Take 7 crystals of space group Pmm2. Their transverse speed of sound and density of states near the Fermi level were worked out with PBEsol in VASP 6.6.1, and that is what the table shows.

```
crystal   transverse speed of sound (km/s)  DOS within 0.2 eV of the Fermi level (states/eV per atom)
AlCuRu2                                2.9                                                        0.9
PtRuW2                                 3.0                                                        0.8
GaAl3As4                               3.1                                                        0.4
TaNbC2                                 3.4                                                        0.8
WMoN2                                  3.6                                                        0.5
TaNbN2                                 4.5                                                        0.1
MnCoB4                                 5.4                                                        0.3
```

AlCuRu2 comes out with the highest density of states near the Fermi level in the table, 0.9 states/eV per atom, while TaNbN2 has the lowest, 0.1 states/eV per atom. If you sort by transverse speed of sound, the densities of states near the Fermi level tend to drop as you go, so a higher transverse speed of sound mostly goes with a lower density of states near the Fermi level. The tendency does not hold for every pair. TaNbC2 has the higher transverse speed of sound (3.4 km/s against 3.1 km/s for GaAl3As4), yet its density of states near the Fermi level of 0.8 states/eV per atom is higher than that of GaAl3As4, at 0.4 states/eV per atom.